Calculated work function and mean nearest-neighbour distance for films that contain vanadium

Calculated here with PBE in VASP: work function and mean nearest-neighbour distance of 15 films that contain vanadium, one row per crystal.

```
crystal	crystal structure	film	work function (eV)	mean nearest-neighbour distance (Å)
NbVN2(11-20)	P3m1	6.2 Å	4.15	1.8976
ScVC2(11-20)	R-3m	6.1 Å	3.35	1.9871
Ta3V2C5(11-20)	–	8 Å, V at the surface	4.00	2.0961
TaVC2(110)	P4/mmm	4.4 Å	3.59	2.0741
NbVO4(100)	Imm2	8.0 Å	4.29	1.8538
V2Cr3B5(001)	–	7 Å, V at the surface	4.24	1.9506
TaNbVC3(010)	Imm2	8.8 Å	3.78	2.0916
TaV(100)	Cmmm	9.7 Å	3.73	2.6255
NbVP2(010)	Imm2	8.2 Å	4.69	2.4116
VW3Si8(010)	Immm	7.9 Å	4.40	2.5320
VMoAs2(10-10)	P-3m1	11.4 Å	4.65	2.4689
VN(11-20)	WC type	6.9 Å	4.09	1.9861
VWCN(11-20)	R3m	6.1 Å	4.35	1.9492
Sr2VO4(001)	I4/mmm	19.1 Å	1.89	2.1235
VPt4Mo(100)	C2/m	12.6 Å	5.36	2.7031
```

Knowing the mean nearest-neighbour distance of a crystal here says little about its work function. Of all entries, VPt4Mo(100) comes out with the largest work function (5.36 eV) and Sr2VO4(001) with the smallest work function (1.89 eV).